Calculations with PET-MAD-S 1.6 in UPET have given us the density, mean nearest-neighbour distance and formation energy of 17 crystals that contain fluorine, which are set out in the table below. The mean atomic mass in the table is not a result of the calculations but follows directly from the formula.

```
crystal                    density (g/cm³)  mean nearest-neighbour distance (Å)  formation energy (eV/atom)  mean atomic mass (u)
Hg2AsF (P-6m2)                        8.79                                2.614                      -0.542                123.78
Cd4H5F3 (P-43m)                       5.96                                2.232                      -0.567                 42.64
BiTeF (P6_3mc)                        7.01                                2.697                      -1.226                118.53
Y3Si2F (P-4m2)                        4.00                                2.610                      -1.240                 56.98
K9Te3H2F (P-3m1)                      2.83                                2.848                      -1.243                 50.38
LaYCF (P3m1)                          5.93                                2.555                      -1.753                 64.71
MgHF (half-Heusler)                   2.57                                2.103                      -1.850                 14.77
InAsF4 (Cmmm)                         3.98                                2.144                      -1.874                 44.29
BaHF (half-Heusler)                   4.34                                2.695                      -2.425                 52.45
NaSbF4 (R-3m)                         4.32                                2.281                      -2.570                 36.79
CsKAs2F12 (P-1)                       3.72                                1.896                      -2.670                 34.36
Ba4HCl4F3 (I-42m)                     4.42                                2.844                      -3.220                 62.43
AlTlF4 (I4/mcm)                       6.22                                1.980                      -3.279                 51.23
Na2AlGaF8 (Amm2)                      3.30                                1.909                      -3.302                 24.56
KAl2TlF8 (Cmmm)                       4.67                                1.972                      -3.470                 37.45
BaNaF3 (cubic perovskite)             4.86                                2.275                      -3.636                 43.46
RbAlF4 (P4/mmm)                       3.73                                1.980                      -3.665                 31.41
```

The highest density in the table belongs to Hg2AsF (8.79 g/cm³), and the lowest to MgHF (2.57 g/cm³). Looking across the table, the density and the mean atomic mass mostly move together, so that a higher density usually comes with a higher mean atomic mass. This tendency does not hold everywhere. Cd4H5F3 has a higher density than Y3Si2F (5.96 g/cm³ against 4.00 g/cm³), yet its mean atomic mass of 42.64 u is lower than the 56.98 u of Y3Si2F. In spite of its heavier atoms, Y3Si2F is less dense than Cd4H5F3, and this is explained by the larger volume per atom of Y3Si2F: 23.6 Å³, while that of Cd4H5F3 is 11.9 Å³. Because density equals mean atomic mass over volume per atom, this is sufficient to reverse the order set by the masses.